**Calculated lattice parameter a, transverse speed of sound, Young's modulus and elastic constant C11 for crystals of space group P3m1**

Calculated lattice parameter a, transverse speed of sound, Young's modulus and elastic constant C11 of 15 crystals of space group P3m1 are collected in the table. All values were obtained with SevenNet-l3i5+D3(BJ) in SevenNet.

```
crystal      a (Å)  transverse speed of sound (km/s)  Young's modulus (GPa)  C11 (GPa)
AlIn2N3       3.39                               3.1                  155.0      243.2
YAlN2         3.44                               3.1                  110.8      203.1
Al4As3P       3.96                               3.1                   84.8      127.7
GaAlAs2       4.01                               2.5                   73.1      105.9
GaInP2        4.00                               2.7                   83.2      105.4
GaInAs2       4.17                               2.1                   63.7       87.8
ZnHgS2        3.97                               1.7                   49.9       83.3
CaLiGaAs2     4.13                               2.3                   59.1       78.5
CdHgS2        4.18                               1.4                   34.6       75.1
Mg3Cd3Se5S    4.25                               1.8                   39.2       71.0
Cd3Hg3Se5S    4.32                               1.3                   31.0       65.6
AlIn2Sb3      4.53                               1.6                   36.0       64.8
Zn3HgTe4      4.37                               1.5                   40.0       63.8
BeCd3Te2Se2   4.28                               1.5                   35.5       61.9
ZnCd3Te2Se2   4.39                               1.5                   33.6       61.6
```

AlIn2N3 has the highest elastic constant C11 in the table, and ZnCd3Te2Se2 has the lowest elastic constant C11. Where the elastic constant C11 is higher, the lattice parameter a is usually smaller. GaAlAs2 departs from this trend. Its elastic constant C11 is higher than that of ZnHgS2 (105.9 GPa against 83.3 GPa), yet its lattice parameter a is larger (4.01 Å against 3.97 Å). Averaged over the 5 crystals that contain aluminium, the elastic constant C11 is 148.9 GPa, against 75.4 GPa for the other crystals.